Table of volume per atom and bulk modulus for crystals of three elements

This entry collects volume per atom and bulk modulus of 15 crystals of three elements, each obtained with PET-OMat-S in UPET.

```
crystal	structure	volume per atom (Å³)	bulk modulus (GPa)
TaW4N5	P-6m2	10.494	353
CoNiB	Aem2	8.676	259
TaNb5C6	R32	13.389	219
Y2AlN3	P-3m1	12.613	170
LaGdB12	Fm-3m	10.090	164
Mn2SiO4	spinel	10.860	161
MgZnO2	R-3m	9.929	153
Mg3ZnO4	Pm-3m	9.789	151
HfNbSi2	Pmmm	16.783	142
Ti3NbCu2	P4/mmm	15.599	122
ZrAsP	Pmc2_1	18.099	116
GaAl3As4	Pm-3m	18.881	80
Si8Sn3C	C222	21.369	77
AlIn3Au2	Cmmm	23.061	66
BaCd2P2	P-3m1	26.229	50
```

In general, the bulk modulus is lower where the volume per atom is larger. TaNb5C6 and Mg3ZnO4 go against this tendency: TaNb5C6 has the larger volume per atom (13.389 Å³ against 9.789 Å³), yet its bulk modulus is higher (219 GPa against 151 GPa). Another counterexample comes from Y2AlN3, whose volume per atom (12.613 Å³) is larger than that of MgZnO2 (9.929 Å³). Its bulk modulus, however, is higher, at 170 GPa versus 153 GPa for MgZnO2. The bulk moduli span 50 GPa (BaCd2P2) to 353 GPa (TaW4N5).